**Results for crystals of space group P-3m1: volume per atom and formation energy**

This table collects our PBE+D3(BJ) results for the volume per atom and formation energy of 15 crystals of space group P-3m1. We run all calculations in GPAW.

```
crystal    volume per atom (Å³)  formation energy (eV/atom)
TaSnS4                    20.43                     −0.8137
In2SeS                    27.62                     −0.5416
ZrTi4Se10                 21.13                     −1.1561
Ta4WS8                    17.18                     −1.0343
GaBiI                     30.64                     −0.2113
CdAu2GeO4                 13.58                     −0.4526
W2TeS3                    18.93                     −0.6896
B2TeS2                    15.87                      0.0423
Ti2VSnSe8                 21.45                     −0.7773
PtMoS4                    17.51                     −0.4142
BiSe                      29.02                     −0.3299
Ca2Sb2Te5                 31.46                     −0.7790
Sn3Se2S4                  23.42                     −0.4865
NbMoS4                    17.93                     −1.0856
TaAsCl                    18.73                     −0.4845
```

The formation energy is highest for B2TeS2, at 0.0423 eV/atom, and lowest for ZrTi4Se10, at −1.1561 eV/atom. The volume per atom does not follow the formation energy in any clear way in this set.